Computed effective hole mass and density of crystals of space group P4/mmm that contain oxygen

For 9 crystals of space group P4/mmm that contain oxygen, the effective hole mass and density were computed with VASP 6.6.1 using PBEsol. The values are collected in the table below.

```
crystal	hole mass (mₑ)	density (g/cm³)
Hf2SnPb3O9	1.706	10.0
LaAl2BiO6	1.144	7.8
KYSn2O6	1.528	5.9
Ca2ZrTiO6	1.443	4.2
CaTi2PbO6	0.470	6.2
Ta2AgBiO7	0.828	8.3
LaLuAl2O6	1.348	7.6
Sr2Zr3SnO9	1.624	5.6
LuScAl2O6	0.673	6.4
```

At the upper end of the density values stands Hf2SnPb3O9 with 10.0 g/cm³. The lower end is held by Ca2ZrTiO6, with 4.2 g/cm³. The effective hole mass gives little indication of the density here.

Calculations of this kind do not show whether all of these crystals can be made. Some of them exist only on paper.